**Volume per atom and density of crystals that contain aluminium**

Here are volume per atom and density of 11 crystals that contain aluminium. Every number comes from a PET-MAD-S 1.6 calculation in UPET 0.3.1.

| crystal | structure | volume per atom (Å³) | density (g/cm³) |
|---|---|---|---|
| Al2BN3 | P-3m1 | 7.274 | 4.063 |
| AlGaO3 | R-3c | 9.213 | 5.216 |
| AlGaSeO6 | P-42_1m | 9.241 | 5.424 |
| Zr2Al4C5 | R-3m | 12.057 | 4.388 |
| Al4Ga4SbN7 | Pm | 12.967 | 4.855 |
| Al4CuPt | Cmme | 15.459 | 6.562 |
| Li2Al3Ag3 | Pmmm | 15.755 | 5.513 |
| HfAl3 | I4/mmm | 17.033 | 6.323 |
| Mg3Al4 | C2/m | 18.381 | 2.334 |
| Al2W | antifluorite | 18.447 | 7.136 |
| Al3InSb4 | P-4m2 | 30.817 | 4.599 |

I see no consistent connection between volume per atom and density in these data. The density follows from two numbers: the mean atomic mass and the volume per atom. Their ratio, in u per Å³, times 1.6605 gives g/cm³. With volume per atom at 18.381 Å³ and 18.447 Å³, Mg3Al4 and Al2W are almost equal there, yet their density differs: 2.334 g/cm³ against 7.136 g/cm³.